The density of states near the Fermi level and work function of films with (010) faces from calculation

For each of 9 films with (010) faces, we calculated the density of states near the Fermi level and work function with r2SCAN, using VASP 6.6.1, and the results are collected in the table below. The structures themselves come from an earlier relaxation with PBE, not from the method used for the properties.

| crystal | crystal structure | film | DOS within 0.2 eV of the Fermi level (states/eV per atom) | work function (eV) |
|---|---|---|---|---|
| TiMoGe2(010) | P-6m2 | 9.1 Å | 0.80 | 4.02 |
| TaNb3AsP3(010) | Cm | 5.0 Å | 0.71 | 4.65 |
| Ta2NbCN2(010) | Amm2 | 9.2 Å | 0.43 | 4.60 |
| PdSe2(010) | Pa-3 | 12.5 Å | 0.42 | 5.05 |
| WSiGe(010) | Cmcm | 16.1 Å | 0.40 | 4.35 |
| MoGe2(010) | Pnma | 6.9 Å | 0.40 | 4.59 |
| NiGe(010) | Pmmn | 6.7 Å | 0.38 | 4.65 |
| Hf2TiCN2(010) | Imm2 | 6.8 Å | 0.27 | 2.67 |
| TaPO(010) | P2_1/c | 8.5 Å | 0.26 | 4.54 |

Of all the crystals in the table, TiMoGe2(010) has the highest density of states near the Fermi level, at 0.80 states/eV per atom, and TaPO(010) the lowest density of states near the Fermi level, at 0.26 states/eV per atom. We looked for a connection between work function and density of states near the Fermi level in these data but found none that is clear. Although the work function is almost equal for TaNb3AsP3(010) (4.65 eV) and MoGe2(010) (4.59 eV), their density of states near the Fermi level differs clearly, 0.71 states/eV per atom against 0.40 states/eV per atom.